## Calculated formation energy, density and volume per atom of crystals that contain sulfur

The table lists the formation energy, density and volume per atom of 13 crystals that contain sulfur, calculated with PET-OMat-S+D3(BJ) in UPET 0.3.1. Unlike the other columns, the mean atomic mass was fixed by the formula alone.

```
crystal       structure  formation energy (eV/atom)  mean atomic mass (u)  density (g/cm³)  volume per atom (Å³)
LaPS4               I-4                       -1.17                 49.69            3.995                  20.7
Zn5TeS4           I-4m2                       -0.74                 58.27            4.596                  21.1
In2SeS               Cm                       -0.54                 85.17            5.092                  27.8
Sb4Se3S3           P2/m                       -0.31                 82.01            5.396                  25.2
Sr2S3            I4_1md                       -1.79                 54.28            3.702                  24.3
Li6HS2I              C2                       -1.13                 23.37            2.283                  17.0
Zn2SeS           Pmn2_1                       -0.75                 60.45            4.773                  21.0
SbAsS2I2         Pmc2_1                       -0.45                 85.77            5.125                  27.8
InAgS2            I-42d                       -0.49                 71.70            4.913                  24.2
WMoSe2S2          P-6m2                       -0.78                 83.64            7.454                  18.6
Mg5PbTeSe4S          Cm                       -1.00                 67.02            3.949                  28.2
InAgTeS      I2_12_12_1                       -0.32                 95.59            5.596                  28.4
ScAgTeS      I2_12_12_1                       -0.86                 78.12            4.693                  27.6
```

Where the mean atomic mass was higher, the volume per atom was usually larger too. A counterexample was WMoSe2S2 compared with Sr2S3. Its mean atomic mass of 83.64 u exceeded the 54.28 u of Sr2S3, but its volume per atom of 18.6 Å³ was smaller than the 24.3 Å³ of Sr2S3. In2SeS and WMoSe2S2 had nearly the same mean atomic mass, 85.17 u and 83.64 u, but clearly different volume per atom: 27.8 Å³ against 18.6 Å³. Across the table, the 3 crystals that contain indium had a mean volume per atom of 26.8 Å³, and the others one of 23.1 Å³.